## Calculated elastic constant C33, maximum zone-centre phonon frequency without LO shift and longitudinal speed of sound for crystals of space group P-62m

The 11 crystals of space group P-62m in the table below are compared by their elastic constant C33, maximum zone-centre phonon frequency without LO shift and longitudinal speed of sound. Every entry is a calculated value, obtained with PBEsol as implemented in the unnamed code.

| crystal | C33 (GPa) | max. phonon at Γ, no LO shift (cm⁻¹) | longitudinal speed of sound (km/s) |
|---|---|---|---|
| ThCs2F6 | 114 | 438 | 3.356 |
| ThRb2F6 | 122 | 439 | 3.561 |
| ThK2F6 | 131 | 442 | 3.842 |
| ThNa2F6 | 150 | 455 | 3.923 |
| Zr3Al3PdRh2 | 159 | 331 | 5.524 |
| Zr3Al3Cu2Pd | 204 | 348 | 6.004 |
| Zr3Al3NiCu2 | 195 | 354 | 6.189 |
| TiVGe | 220 | 365 | 6.201 |
| TiNiGe | 261 | 313 | 6.291 |
| Ti3Nb3SiGe2 | 254 | 488 | 6.528 |
| TiNiSi | 299 | 439 | 7.513 |

In this table, the maximum zone-centre phonon frequency without LO shift and the elastic constant C33 show no clear relation to each other. Replacing one element by its heavier neighbours in the same group lowers the maximum zone-centre phonon frequency without LO shift each time: ThNa2F6 455 cm⁻¹, ThK2F6 442 cm⁻¹, ThRb2F6 439 cm⁻¹, ThCs2F6 438 cm⁻¹.